Electron affinity, minimum direct gap and ionisation energy of films with (11-20) faces

For 10 films with (11-20) faces, the electron affinity, minimum direct gap and ionisation energy given below were obtained from r2SCAN+D3(BJ) calculations performed in VASP 6.6.1. Geometries were taken from a prior relaxation with PBEsol.

```
crystal,crystal structure,film,electron affinity (eV),minimum direct gap (eV),ionisation energy (eV)
InCuO2(11-20),P6_3/mmc,8.3 Å,4.1,0.50,4.56
Na2Li2TeSe(11-20),R3m,11.8 Å,2.0,2.84,4.79
InSb(11-20),wurtzite,9.2 Å,3.7,1.41,4.98
Al3GaSb4(11-20),R3m,4.4 Å,3.7,1.71,5.26
ZnTe(11-20),wurtzite,8.5 Å,3.0,2.69,5.59
ZnHg4Se5(11-20),R3m,8.5 Å,4.6,1.01,5.59
CdHgTeS(11-20),P3m1,8.7 Å,4.3,1.37,5.70
AlAs(11-20),wurtzite,10.0 Å,3.8,2.06,5.74
Al3As2P(11-20),P3m1,7.9 Å,4.3,1.70,5.78
CdSe(11-20),wurtzite,10.8 Å,4.2,1.87,6.05
```

Across the table, minimum direct gap and electron affinity tend to run in opposite directions: crystals with a larger minimum direct gap mostly have a smaller electron affinity. CdSe(11-20) and InSb(11-20) depart from this tendency. CdSe(11-20) has the larger minimum direct gap (1.87 eV against 1.41 eV), yet its electron affinity (4.2 eV) is larger than that of InSb(11-20) (3.7 eV). Likewise, Al3As2P(11-20) has a larger minimum direct gap than InCuO2(11-20) (1.70 eV and 0.50 eV, respectively), while the electron affinity of Al3As2P(11-20) (4.3 eV) is larger than that of InCuO2(11-20) (4.1 eV). ZnHg4Se5(11-20) has the largest electron affinity in the table (4.6 eV), and Na2Li2TeSe(11-20) the smallest electron affinity (2.0 eV). For the 3 crystals that contain tellurium, the electron affinity averages 3.1 eV. The other crystals average 4.1 eV.